We calculated density of states near the Fermi level, net spin moment per atom and degree of spin polarisation near the Fermi level for 12 crystals of space group Cmmm with PBE in FLEUR MaX-R8.1, and the results are collected in the table below. Structural relaxation was done separately and earlier, with PBEsol. Unlike the other columns, mean atomic mass follows from the chemical formula alone.

| crystal | mean atomic mass (u) | DOS within 0.2 eV of the Fermi level (states/eV per atom) | net moment per atom (μB) | degree of spin polarisation (%) |
|---|---|---|---|---|
| NbMn | 73.9 | 1.098 | 0.27 | 36.24 |
| Fe4Co5Ni | 57.7 | 0.928 | 1.96 | 62.58 |
| Fe4Co5Pt | 71.3 | 0.911 | 1.94 | 62.91 |
| Fe4Co5Pd | 62.4 | 0.895 | 1.94 | 62.98 |
| MnW | 119.4 | 0.854 | 0.62 | 38.16 |
| Mn3Zn2Au | 82.1 | 0.833 | 1.64 | 60.07 |
| Fe2CoCu | 58.5 | 0.796 | 1.61 | 37.11 |
| CoCu3 | 62.4 | 0.683 | 0.33 | 48.57 |
| FeSnH2 | 44.1 | 0.652 | 0.51 | 54.36 |
| TaMn3Zn4 | 75.9 | 0.631 | 0.98 | 14.28 |
| CoMoSi4 | 44.5 | 0.590 | 0.11 | 4.33 |
| Hf2TiVN4 | 64.0 | 0.395 | 0.12 | 6.39 |

For degree of spin polarisation near the Fermi level, the range runs from 4.33 % for CoMoSi4 up to 62.98 % for Fe4Co5Pd. In most cases a higher degree of spin polarisation near the Fermi level goes along with a larger net spin moment per atom. Compare CoCu3 with TaMn3Zn4: CoCu3 has the higher degree of spin polarisation near the Fermi level, 48.57 % against 14.28 %, and still its net spin moment per atom is smaller, 0.33 μB against 0.98 μB. FeSnH2 and Fe2CoCu do not follow the trend either. The degree of spin polarisation near the Fermi level of FeSnH2 is higher (54.36 % versus 37.11 %), while its net spin moment per atom is smaller (0.51 μB versus 1.61 μB for Fe2CoCu). Crystals that contain iron (5 of them) average 55.99 % in degree of spin polarisation near the Fermi level, compared with 29.72 % for the remainder. Going down the group in the series Fe4Co5Ni 62.58 %, Fe4Co5Pd 62.98 %, Fe4Co5Pt 62.91 %, the degree of spin polarisation near the Fermi level does not move in one direction all the way.